**Computed minimum direct gap and electron affinity of films with (11-20) faces that contain sulfur**

This table collects calculated values of minimum direct gap and electron affinity for 9 films with (11-20) faces that contain sulfur. The calculations used HSE06 as implemented in VASP 6.6.1. The crystal structures had been relaxed beforehand with a different method, PBE.

```
crystal,crystal structure,film,minimum direct gap (eV),electron affinity (eV)
Li4SeS(11-20),R-3m,10.4 Å,4.06,1.878
SrCaTeS(11-20),R3m,11.0 Å,2.44,2.273
NaBiS2(11-20),R-3m,8.1 Å,2.76,2.757
Pb2SeS(11-20),R-3m,4.3 Å,2.49,2.968
LiScS2(11-20),R-3m,7.4 Å,3.09,2.998
Mg5Se2S3(11-20),R3m,8.2 Å,3.98,3.001
Mg2SeS(11-20),R3m,10.3 Å,3.77,3.031
Cd2SeS(11-20),P3m1,4.3 Å,3.17,3.460
Cd2HgSeS2(11-20),P3m1,8.5 Å,2.03,4.297
```

The electron affinity and the minimum direct gap show no clear relation in this table. The electron affinity is largest for Cd2HgSeS2(11-20) (4.297 eV). It is smallest for Li4SeS(11-20) (1.878 eV).